**A table of surface energy and work function for films with (11-20) faces**

The following table gives 16 films with (11-20) faces together with their surface energy and work function, as obtained from PBEsol calculations run in Quantum ESPRESSO 7.5.

| crystal | crystal structure | film | surface energy (J/m²) | work function (eV) |
|---|---|---|---|---|
| In2SbN(11-20) | R3m | 5.8 Å | 0.4 | 4.46 |
| CdPb(11-20) | R-3m | 6.8 Å | 0.4 | 3.79 |
| VSe(11-20) | NiAs type | 3.6 Å | 0.4 | 4.47 |
| Sb(11-20) | R-3m | 19.5 Å | 0.5 | 4.41 |
| InAg(11-20) | P3m1 | 6.2 Å | 0.6 | 4.29 |
| CdAg(11-20) | WC type | 6.0 Å | 0.9 | 4.21 |
| PtTeSe(11-20) | P3m1 | 9.8 Å | 1.0 | 4.76 |
| BeSiP2(11-20) | R3m | 5.4 Å | 1.1 | 5.58 |
| Al7Ni(11-20) | P-6m2 | 5.7 Å | 1.2 | 4.09 |
| AlCu(11-20) | R-3m | 9.6 Å | 1.3 | 4.37 |
| AlCuAg2(11-20) | P3m1 | 4.2 Å | 1.4 | 4.51 |
| CoCuSi4(11-20) | R-3m | 5.8 Å | 1.5 | 5.01 |
| CoNiSi4(11-20) | R-3m | 5.7 Å | 1.9 | 4.95 |
| FeCu(11-20) | R-3m | 4.9 Å | 2.3 | 4.35 |
| HfTaN2(11-20) | P-6m2 | 6.0 Å | 2.7 | 4.12 |
| FeCo(11-20) | R-3m | 3.7 Å | 2.7 | 4.32 |

BeSiP2(11-20) stands out with the largest work function in the table (5.58 eV), while the smallest work function belongs to CdPb(11-20) (3.79 eV). We looked for a connection between work function and surface energy in these data but found none that is clear. If we separate out the 3 crystals that contain silicon, their work function averages 5.18 eV, against 4.32 eV for the others. A similar work function does not guarantee a similar surface energy. In2SbN(11-20) has 4.46 eV and AlCuAg2(11-20) has 4.51 eV, yet their surface energy values are 0.4 J/m² and 1.4 J/m².